### Density and mean nearest-neighbour distance of crystals that contain silicon

This table covers density and mean nearest-neighbour distance for 13 crystals that contain silicon. The numbers come from calculations. They were run in the unnamed plane-wave code with HSEsol.

```
crystal	density (g/cm³)	mean nearest-neighbour distance (Å)
W6Si2Ge (P-62m)	15.656	2.550
Ta6Si2Ge (P-62m)	13.881	2.611
CoPtSi (half-Heusler)	11.871	2.340
WSiGe (I4mm)	11.335	2.600
NiIrSi2 (Pmm2)	10.491	2.340
Ti2TaSi4Ge2 (C222)	6.887	2.545
MoSi2 (Cmcm)	6.362	2.554
Cu4SiGeTe6 (Cm)	6.027	2.523
NbSi2 (Cmcm)	5.663	2.502
ZrSiO4 (I4_1/amd)	4.744	1.700
BaSi2 (CdI2 type)	4.333	2.706
Sc2AlSi2 (Immm)	3.363	2.551
SiC (P3m1)	3.271	1.875
```

There is no clear trend between the density and the mean nearest-neighbour distance. High and low values are mixed. Among these crystals, BaSi2 has the largest mean nearest-neighbour distance. ZrSiO4 has the smallest one.